We consider 12 crystals of two elements. Their formation energy, density and mean nearest-neighbour distance, given in the table, are results of PBE+D3(BJ) calculations carried out in VASP. Unlike the other columns, the mean atomic mass is not calculated but obtained from the formula of each crystal.

| crystal | formation energy (eV/atom) | density (g/cm³) | mean nearest-neighbour distance (Å) | mean atomic mass (u) |
|---|---|---|---|---|
| SiC (P6_3/mmc) | 0.2916 | 2.1 | 1.7812 | 20.05 |
| InCu (CsCl type) | 0.1597 | 8.7 | 2.8044 | 89.18 |
| Se5S4 (P1) | −0.0028 | 4.0 | 2.2587 | 58.12 |
| NaSn2 (Fd-3m) | −0.0040 | 5.0 | 3.0443 | 86.80 |
| MoN (zinc blende) | −0.1153 | 7.4 | 1.9995 | 54.98 |
| RuSe2 (CdI2 type) | −0.1606 | 7.6 | 2.4823 | 86.34 |
| Sb2Se3 (Pnma) | −0.2673 | 6.1 | 2.6916 | 96.09 |
| CuCl (zinc blende) | −0.3905 | 4.3 | 2.3116 | 49.50 |
| ZrSe2 (fluorite) | −1.0434 | 6.0 | 2.8252 | 83.06 |
| AgF2 (Pbca) | −1.1084 | 5.6 | 2.1074 | 48.62 |
| TiBr3 (R-3) | −1.4336 | 4.5 | 2.5684 | 71.89 |
| SiO2 (I4_1/amd) | −2.6745 | 3.8 | 1.7676 | 20.03 |

A higher mean atomic mass is generally accompanied by a larger mean nearest-neighbour distance in this table. The tendency does not hold in every case. Compare Sb2Se3 and NaSn2: the former has the higher mean atomic mass (96.09 u against 86.80 u), but its mean nearest-neighbour distance is smaller (2.6916 Å against 3.0443 Å). The mean nearest-neighbour distance is largest for NaSn2, which reaches 3.0443 Å, and smallest for SiO2, which has 1.7676 Å.